Worked example: minimum direct gap and maximum zone-centre phonon frequency without LO shift of crystals that contain indium

In this exercise we work with 18 crystals that contain indium, whose minimum direct gap and maximum zone-centre phonon frequency without LO shift were computed at the r2SCAN level in VASP. Mean atomic masses need no calculation of this kind, since they follow from the formula.

\begin{tabular}{lrrrr}
\hline
crystal & structure & minimum direct gap (eV) & mean atomic mass (u) & max. phonon at Γ, no LO shift (cm⁻¹) \\
\hline
Sc2Al3InN6 & P-3m1 & 2.4 & 30.81 & 758.56 \\
InB2PN2 & P3m1 & 0.6 & 32.57 & 978.05 \\
Y3Sc2InN6 & P-3m1 & 1.5 & 46.29 & 610.52 \\
ScGaIn2N4 & P3m1 & 1.0 & 50.04 & 669.50 \\
GaInN2 & P-4m2 & 0.6 & 53.14 & 627.21 \\
YIn4N5 & I4/mmm & 0.6 & 61.82 & 584.75 \\
Al2InAs3 & I-4m2 & 1.6 & 65.59 & 377.51 \\
GaIn3P4 & Amm2 & 1.0 & 67.26 & 345.45 \\
GaIn4AsP4 & R3m & 0.5 & 72.78 & 360.14 \\
Ga2InSbP2 & I-4m2 & 0.4 & 73.00 & 337.75 \\
AlInSbP & P-4m2 & 0.5 & 73.63 & 379.83 \\
MgIn2Se4 & I-42m & 1.5 & 81.40 & 283.66 \\
InAgAsCl & P3m1 & 0.7 & 83.27 & 236.41 \\
GaInAs2 & P-4m2 & 0.3 & 83.60 & 249.17 \\
AlIn3Sb2P2 & Amm2 & 0.4 & 84.61 & 353.38 \\
AlInSbAs & P3m1 & 0.3 & 84.62 & 308.52 \\
KIn3P2Te2 & P-4m2 & 0.8 & 87.59 & 306.80 \\
In4SbAsP2 & P-4m2 & 0.2 & 89.74 & 309.36 \\
\hline
\end{tabular}

The maximum zone-centre phonon frequency without LO shift ranges from 236.41 cm⁻¹ for InAgAsCl up to 978.05 cm⁻¹ for InB2PN2. As a rule, though not without exceptions, a higher mean atomic mass goes with a lower maximum zone-centre phonon frequency without LO shift in this table. Compare In4SbAsP2 with InAgAsCl. With 89.74 u against 83.27 u, In4SbAsP2 has the higher mean atomic mass, and still its maximum zone-centre phonon frequency without LO shift is higher: 309.36 cm⁻¹ against 236.41 cm⁻¹. Splitting the table helps. For the 6 crystals that contain nitrogen, the mean maximum zone-centre phonon frequency without LO shift is 704.76 cm⁻¹, and for the remaining ones it is 320.67 cm⁻¹.

Not all of the crystals here need be makeable, and calculations of this kind cannot settle that. Some exist only on paper.